**Table of maximum shift of a host atom and density of states near the Fermi level for point defects in crystals that contain hafnium**

For 9 point defects in crystals that contain hafnium we computed the maximum shift of a host atom and density of states near the Fermi level with LDA in VASP, and the results are collected in the table.

| crystal | crystal structure | defect | max. shift of a host atom (Å) | DOS within 0.4 eV of the Fermi level (states/eV per atom) |
|---|---|---|---|---|
| HfTi2WSi8 | Pm | Si vacancy (site 3 of 8), cell of 23 atoms | 0.2 | 0.316 |
| HfWN | P31m | N vacancy (site 1 of 2), cell of 26 atoms | 0.0 | 0.418 |
| HfNbN2 | P-3m1 | Nb vacancy, cell of 31 atoms | 0.1 | 0.290 |
| Hf2TiAlC4 | Pmmm | Hf-on-Ti antisite, cell of 32 atoms | 0.1 | 0.295 |
| HfTiN2 | P4/mmm | Ti vacancy, cell of 31 atoms | 0.1 | 0.381 |
| HfTaC2 | R-3m | Hf-on-Ta antisite, cell of 28 atoms | 0.0 | 0.253 |
| ZrHfAl4C5 | R3m | Hf-on-Al antisite (site 1 of 4), cell of 33 atoms | 0.2 | 0.141 |
| HfTiSi2 | Pmc2_1 | Ti interstitial, cell of 33 atoms | 0.7 | 0.392 |
| Mg3Hf3Tl2 | Amm2 | Mg-on-Tl antisite (site 1 of 2), cell of 32 atoms | 0.0 | 0.649 |

The highest density of states near the Fermi level belongs to the Mg-on-Tl antisite in Mg3Hf3Tl2 (0.649 states/eV per atom), the lowest density of states near the Fermi level to the Hf-on-Al antisite in ZrHfAl4C5 (0.141 states/eV per atom). Knowing the density of states near the Fermi level of a crystal in this table tells you little about its maximum shift of a host atom. Averaged over the 3 crystals that contain carbon, the density of states near the Fermi level is 0.230 states/eV per atom. For the remaining crystals the average is 0.408 states/eV per atom.